We calculate the mean nearest-neighbour distance and density of 8 crystals that contain nitrogen with PBE, using VASP, and collect the results in the table below. The column for the mean atomic mass follows from each formula and needs no calculation.

```
crystal    structure  mean nearest-neighbour distance (Å)  density (g/cm³)  mean atomic mass (u)
Sc2InBN4        P3m1                                 1.92            4.313                    34
GaAl3N4         R-3m                                 2.05            4.900                    26
ScAlGa2N4       P4mm                                 2.06            5.555                    33
In4SbAs2N         Pm                                 2.46            5.715                    93
Ga8PN7         Fm-3m                                 2.17            6.628                    43
ZrHf6MoN4       Imm2                                 2.19           12.028                   110
Hf4Mo2BN       P-3m1                                 2.46           12.035                   116
WMoN2          P-6m2                                 2.17           12.515                    77
```

The density spans from 4.313 g/cm³ for Sc2InBN4 to 12.515 g/cm³ for WMoN2. Sorting by density, we find that the mean atomic mass mostly rises along with it. A comparison of WMoN2 and ZrHf6MoN4 runs against this tendency. WMoN2 has the higher density of the two (12.515 g/cm³ against 12.028 g/cm³), while its mean atomic mass (77 u) is lower than that of ZrHf6MoN4 (110 u). We find ZrHf6MoN4 less dense than WMoN2 despite its heavier atoms. This follows from the volume per atom: 15.1 Å³ for ZrHf6MoN4 and 10.2 Å³ for WMoN2. Because density divides the mean atomic mass by this volume, the extra room decides the outcome. Grouping the 3 crystals that contain molybdenum gives a mean density of 12.193 g/cm³. Outside this group the mean is 5.422 g/cm³.

These results say nothing about whether all the crystals can be made. Some of them have never left the page.